# Calculated shear modulus, mean nearest-neighbour distance, bulk modulus and density of crystals that contain nitrogen

The table below lists 14 crystals that contain nitrogen with their shear modulus, mean nearest-neighbour distance, bulk modulus and density, all calculated with PET-OMat-S in UPET. These results do not establish that all the crystals can be made, and some of them have only been described on paper.

```
crystal            shear modulus (GPa)  mean nearest-neighbour distance (Å)  bulk modulus (GPa)  density (g/cm³)
Si3Ge2SnN8 (Cm)                  181.6                                 1.89                 224              5.5
Ti2AlN3 (P-3m1)                  176.3                                 2.07                 260              4.9
TaWMoN3 (R3)                     176.1                                 2.20                 358             13.2
VW2N3 (P-6m2)                    173.2                                 2.15                 337             13.0
TaNbCN (P6_3mc)                  162.2                                 2.20                 290             11.0
W4Mo3N7 (P3m1)                   130.7                                 2.18                 352             12.9
Sc3InN4 (R-3m)                   118.0                                 2.27                 184              5.3
AlGa5N6 (Pm)                     109.1                                 1.94                 170              5.5
Nb3CrN4 (R-3m)                    98.5                                 2.16                 274              7.7
Mn2GaCoN (P4/mmm)                 77.4                                 2.04                 178              7.8
AlGa2In3N6 (Cm)                   77.1                                 2.00                 142              6.1
GaIn5N6 (P-6m2)                   54.8                                 2.16                 127              6.8
Ga4In2As3N3 (Cm)                  41.3                                 2.16                  82              5.8
YAl2GaN4 (P3m1)                   36.2                                 1.96                 150              4.4
```

There is a tendency for the shear modulus to be higher where the bulk modulus is higher. Compare W4Mo3N7 with Si3Ge2SnN8: at 352 GPa against 224 GPa, the bulk modulus of W4Mo3N7 is higher, while its shear modulus of 130.7 GPa is lower than the 181.6 GPa of Si3Ge2SnN8. The extremes of the shear modulus are Si3Ge2SnN8 at 181.6 GPa and YAl2GaN4 at 36.2 GPa.